### Computed density and volume per atom for crystals of space group R-3m

This brief records the density and volume per atom calculated for 13 crystals of space group R-3m. All values came from vdW-DF-C09 calculations run in SIESTA.

| crystal | density (g/cm³) | volume per atom (Å³) |
|---|---|---|
| Zn4SnS5 | 5.1 | 17.61 |
| MoS2 | 5.2 | 17.01 |
| TaS2 | 7.3 | 18.54 |
| MgZnTe2 | 5.8 | 24.56 |
| MgZnSe2 | 5.3 | 19.53 |
| Ti5Al2C3 | 4.2 | 13.04 |
| FePt | 15.2 | 13.68 |
| Li3In2 | 4.4 | 18.84 |
| GeSb2Se4 | 6.1 | 24.58 |
| Zr5Al2C3 | 5.6 | 16.31 |
| SrHgO2 | 6.8 | 19.47 |
| Sb | 6.6 | 30.86 |
| Hf5Al2C3 | 10.4 | 15.64 |

Across the entries, the volume per atom and the density varied without a clear pattern between them. For each crystal, the mean atomic mass in u was divided by the volume per atom in Å³, and the quotient was multiplied by 1.6605 to express density in g/cm³. The series Ti5Al2C3 13.04 Å³, Zr5Al2C3 16.31 Å³, Hf5Al2C3 15.64 Å³ differed in one element only, taken down a group, yet the volume per atom went up at some steps and down at others.